# Results for crystals of space group C2/m: volume per atom, density and formation energy

Using revPBE in SIESTA, we calculate the volume per atom, density and formation energy for each of 9 crystals of space group C2/m. The table shows the values.

```json
[
  {"crystal": "TiO2", "volume per atom (Å³)": 12.41, "density (g/cm³)": 3.562, "formation energy (eV/atom)": -2.9686},
  {"crystal": "Nb2O5", "volume per atom (Å³)": 14.59, "density (g/cm³)": 4.322, "formation energy (eV/atom)": -2.5737},
  {"crystal": "V2NiS4", "volume per atom (Å³)": 15.35, "density (g/cm³)": 4.464, "formation energy (eV/atom)": -0.7558},
  {"crystal": "Ti3NbO8", "volume per atom (Å³)": 11.20, "density (g/cm³)": 4.502, "formation energy (eV/atom)": -2.8285},
  {"crystal": "ZnSiO3", "volume per atom (Å³)": 10.01, "density (g/cm³)": 4.695, "formation energy (eV/atom)": -1.8981},
  {"crystal": "Al8PtRh2Ru", "volume per atom (Å³)": 17.58, "density (g/cm³)": 5.649, "formation energy (eV/atom)": -0.6072},
  {"crystal": "Mg2ZnCd3O6", "volume per atom (Å³)": 12.01, "density (g/cm³)": 6.305, "formation energy (eV/atom)": -1.5226},
  {"crystal": "Cd5Te4Se", "volume per atom (Å³)": 28.04, "density (g/cm³)": 6.819, "formation energy (eV/atom)": -0.3057},
  {"crystal": "ZnCd5O6", "volume per atom (Å³)": 13.37, "density (g/cm³)": 7.487, "formation energy (eV/atom)": -0.9976}
]
```

Cd5Te4Se has the largest volume per atom in the table, 28.04 Å³, and ZnSiO3 has the smallest volume per atom, 10.01 Å³. Crystals with a higher formation energy mostly have a larger volume per atom as well. ZnSiO3 and TiO2 go against this tendency: ZnSiO3 has the higher formation energy (-1.8981 eV/atom against -2.9686 eV/atom), yet its volume per atom is smaller, 10.01 Å³ against 12.41 Å³. The tendency fails for Mg2ZnCd3O6 and Nb2O5 too. Here Mg2ZnCd3O6 reaches the higher formation energy (-1.5226 eV/atom against -2.5737 eV/atom), and yet the volume per atom of Mg2ZnCd3O6 is smaller than that of Nb2O5, at 12.01 Å³ compared with 14.59 Å³. We split the table into the 6 crystals that contain oxygen and the others. The mean volume per atom is 12.27 Å³ for the first group and 20.32 Å³ for the second.